Each row of the table is one of 9 films that contain palladium. The columns hold surface energy and work function. These were obtained from calculations with LDA in VASP.

| crystal | crystal structure | film | surface energy (J/m²) | work function (eV) |
|---|---|---|---|---|
| NiPdGe2(010) | Pmc2_1 | 11.9 Å | 1.84 | 4.612 |
| Pd2GeSn(100) | Pmn2_1 | 5.3 Å | 1.33 | 4.626 |
| PdSi(001) | Pnma | 6.0 Å | 1.87 | 4.779 |
| Al3NiPd(11-20) | P3m1 | 8.1 Å | 1.76 | 4.839 |
| PdPtSe2S2(001) | P2_1/c | 11.3 Å | 0.75 | 4.858 |
| NiPdSi2(010) | P2_1/m | 8.4 Å | 1.96 | 4.999 |
| Pd2Si(10-10) | P-62m | 5.6 Å | 1.91 | 5.019 |
| NiPd(11-20) | R-3m | 5.3 Å | 2.31 | 5.125 |
| Co2Ni2Pd(110) | I4mm | 3.5 Å | 2.58 | 5.270 |

The surface energy ranges from 0.75 J/m² for PdPtSe2S2(001) to 2.58 J/m² for Co2Ni2Pd(110). As a rule, the surface energy is higher in crystals whose work function is larger. Compare PdPtSe2S2(001) with NiPdGe2(010). The work function is 4.858 eV for PdPtSe2S2(001) and 4.612 eV for NiPdGe2(010), so it is larger for PdPtSe2S2(001). The surface energy is 0.75 J/m² for PdPtSe2S2(001) and 1.84 J/m² for NiPdGe2(010), which is lower for PdPtSe2S2(001). Compare Al3NiPd(11-20) with PdPtSe2S2(001). Their work function values, 4.839 eV and 4.858 eV, are nearly the same. Their surface energy values, 1.76 J/m² and 0.75 J/m², are clearly different. The 5 crystals that contain nickel have a mean surface energy of 2.09 J/m². The other crystals have a mean surface energy of 1.47 J/m².